The numbers below are calculated, not measured: gap between filled and empty levels and maximum shift of a host atom for 7 point defects in crystals that contain tellurium, obtained with PBEsol in CP2K.

```
crystal     crystal structure                                       defect  gap between filled and empty levels (eV)  max. shift of a host atom (Å)
GeSn2Te2Se               P3m1  Sn vacancy (next to 6 Te), cell of 23 atoms                                      0.00                          0.351
Ag4TeSe                    Pc          Se-on-Te antisite, cell of 24 atoms                                      0.04                          0.194
Te                     P3_121            Li interstitial, cell of 28 atoms                                      0.00                          0.187
Bi2TeSe2                    –          Te vacancy, sheet, cell of 34 atoms                                      0.43                          0.154
Ge3TeSeS                 P3m1           Ge-on-S antisite, cell of 24 atoms                                      0.00                          0.086
GeTe                        –   Te-on-Ge antisite, sheet, cell of 36 atoms                                      0.34                          0.173
PbTe                rock salt            Te interstitial, cell of 33 atoms                                      0.14                          1.383
```

There is no clear trend linking maximum shift of a host atom and gap between filled and empty levels among the entries here.